## Calculated band gaps of crystals of two elements

The following entries cover 11 crystals of two elements. Their band gaps are calculated values, obtained with LDA in Elk 10.4.9. All structures used here had first been relaxed with HSE06. The mean atomic mass requires no calculation beyond the formula itself.

```
crystal    structure  band gap (eV)  mean atomic mass (u)
CdS      zinc blende          0.804                    72
MgS      zinc blende          3.192                    28
BaO        NiAs type          2.412                    77
CaH2        fluorite          0.000                    14
Cu2Se          Pn-3m          1.418                    69
CaF2        fluorite          6.861                    26
ZnTe          P6_3mc          0.924                    96
SiC      zinc blende          1.311                    20
MgSe     zinc blende          2.388                    52
InP         wurtzite          0.439                    73
GeTe             R3m          0.490                   100
```

Across the table, the mean atomic mass does not follow the band gap in any evident way. At one end of the range stands CaF2, with a band gap of 6.861 eV. At the other stands CaH2, with 0.000 eV. Band gaps calculated with LDA are usually smaller than measured ones.